Table of work function, density of states near the Fermi level and surface energy for films that contain copper

Listed here are 9 films that contain copper with their work function, density of states near the Fermi level and surface energy. The values were calculated with PBEsol, using Quantum ESPRESSO.

```
crystal,crystal structure,film,work function (eV),DOS within 0.2 eV of the Fermi level (states/eV per atom),surface energy (J/m²)
TlCu2Se2(101),I4/mmm,7.3 Å,5.2,0.4,0.4
Sr2CuO4(001),I4/mmm,6.1 Å,3.8,0.6,0.6
SrCu2As2(101),I4/mmm,7.7 Å,4.7,0.4,0.8
NiCu2Sn(010),P2_1/m,6.4 Å,4.7,0.5,1.3
ScCu(010),Cmcm,19.8 Å,3.5,0.9,1.3
CuAu2Pt3(100),C2/m,12.7 Å,5.4,0.6,1.9
Hf2Al3Cu(010),Cm,6.4 Å,4.5,0.7,1.9
FeCu(11-20),R-3m,6.2 Å,4.4,0.9,2.3
Ni2Cu(100),I4/mmm,4.9 Å,4.5,1.6,2.5
```

There is a general tendency for the density of states near the Fermi level to be higher in crystals with a higher surface energy. Compared with ScCu(010), CuAu2Pt3(100) has the higher surface energy (1.9 J/m² against 1.3 J/m²) and yet the lower density of states near the Fermi level (0.6 states/eV per atom against 0.9 states/eV per atom).